The defect formation energy and maximum shift of a host atom of 15 point defects in crystals that contain sulfur are given below. Each value is a calculated result. The calculations used MACE-MPA-0+D3(BJ) in MACE 0.3.16.

```
crystal      crystal structure                                               defect  defect formation energy (eV)  max. shift of a host atom (Å)
W4Se5S3                   P3m1     Se-on-W antisite (site 3 of 4), cell of 36 atoms                           4.2                           0.20
PtSnS4                    P3m1                         Pt vacancy, cell of 23 atoms                           3.9                           0.89
WTeS                     P-6m2                          S vacancy, cell of 23 atoms                           3.7                           0.05
ZrHf2TiS8                 P2/m  S vacancy (next to 2 Hf and 1 Zr), cell of 23 atoms                           3.4                           0.14
WMo3Se2S6                P-6m2            S vacancy (site 2 of 3), cell of 35 atoms                           3.0                           0.16
GaInSeS                    R3m                          S vacancy, cell of 27 atoms                           3.0                           0.25
Zn2TeS                     R3m                         Te vacancy, cell of 27 atoms                           2.3                           0.78
In4TeSeS2                 P3m1     In-on-S antisite (site 1 of 2), cell of 32 atoms                           2.0                           0.14
Cd3Hg3Se4S2               P3m1           Hg vacancy (site 1 of 3), cell of 35 atoms                           1.9                           0.24
BiSI                      Pnma                   Bi-on-S antisite, cell of 24 atoms                           1.6                           0.20
Sn2Se3S                   P3m1           Se vacancy (site 1 of 3), cell of 23 atoms                           1.4                           0.56
MgCdSeS                    R3m                     H interstitial, cell of 29 atoms                           1.2                           0.40
WMoS4                    P-3m1                   Mo-on-W antisite, cell of 48 atoms                          -0.1                           0.03
HfSn3SeS7                  R3m                    Sn interstitial, cell of 25 atoms                          -0.2                           0.35
W2TeSeS2                  P3m1                  Se-on-Te antisite, cell of 24 atoms                          -1.0                           0.08
```

The Pt vacancy in PtSnS4 has the largest maximum shift of a host atom in the table, at 0.89 Å. The Mo-on-W antisite in WMoS4 has the smallest, at 0.03 Å. The defect formation energy and the maximum shift of a host atom seem unrelated in this set. Among the crystals here, 3 contain tin. For these, the maximum shift of a host atom averages 0.60 Å. For all others it averages 0.22 Å.

The defect energies use the pure elements as the source and sink of atoms. The defects are neutral.